This table covers 9 films that contain strontium. Its columns give the surface energy, ionisation energy and mean nearest-neighbour distance. The numbers come from PBE calculations run in SIESTA.

| crystal | crystal structure | film | surface energy (J/m²) | ionisation energy (eV) | mean nearest-neighbour distance (Å) |
|---|---|---|---|---|---|
| Sr2ZrHfO6(001) | P2_1/c | 8.8 Å | 1.27 | 5.51 | 2.1231 |
| Sr2HfO4(010) | Pbam | 15.5 Å | 1.20 | 3.97 | 2.2037 |
| BaSrCuO3(010) | Imm2 | 8.1 Å | 0.87 | 2.96 | 2.1500 |
| SrCu2O3(100) | Cmmm | 8.0 Å | 0.84 | 4.18 | 2.0121 |
| SrNi2As2(101) | I4/mmm | 3.9 Å | 0.80 | 4.47 | 2.4445 |
| SrF2(110) | fluorite | 6.1 Å | 0.70 | 5.75 | 2.4721 |
| Sr2SO(11-20) | R-3m | 7.8 Å | 0.69 | 3.78 | 2.5106 |
| SrCaPBr(110) | P4/mmm | 12.3 Å | 0.35 | 2.84 | 2.9643 |
| SrCl2(110) | fluorite | 7.3 Å | 0.33 | 5.76 | 2.9861 |

Which crystal has the highest ionisation energy? The answer is SrCl2(110), with 5.76 eV. The lowest ionisation energy is found for SrCaPBr(110), with 2.84 eV. The surface energy does not rise or fall in any clear way with the ionisation energy. For these crystals, the two seem unrelated.